For 6 nitrogen vacancies, the maximum gap near the Fermi level and defect formation energy given below were calculated with LDA in SIESTA 5.4.2.

| crystal | crystal structure | defect | max. gap near the Fermi level (eV) | defect formation energy (eV) |
|---|---|---|---|---|
| Si3N4 | I-43d | N vacancy, cell of 27 atoms | 1.8 | 6.207 |
| Si5GeN8 | I-4 | N vacancy (next to 1 Ge and 2 Si), cell of 27 atoms | 1.3 | 4.874 |
| ZrIN | R-3m | N vacancy, cell of 23 atoms | 0.6 | 3.908 |
| Si2GeN4 | Pm | N vacancy (site 4 of 8), cell of 27 atoms | 1.4 | 6.257 |
| SiGe5N8 | R-3m | N vacancy (next to 4 Ge), cell of 27 atoms | 0.7 | 3.392 |
| Cu3N | ReO3 type | N vacancy, cell of 31 atoms | 0.4 | 2.088 |

Crystals with a higher defect formation energy tend to have a larger maximum gap near the Fermi level as well. The trend does not hold for the N vacancy in ZrIN relative to the N vacancy in SiGe5N8. The defect formation energy is higher for the N vacancy in ZrIN (3.908 eV) than for the N vacancy in SiGe5N8 (3.392 eV), while the maximum gap near the Fermi level is smaller for the N vacancy in ZrIN (0.6 eV) than for the N vacancy in SiGe5N8 (0.7 eV). Energies are for neutral defects, with the pure elements as the source and sink of exchanged atoms.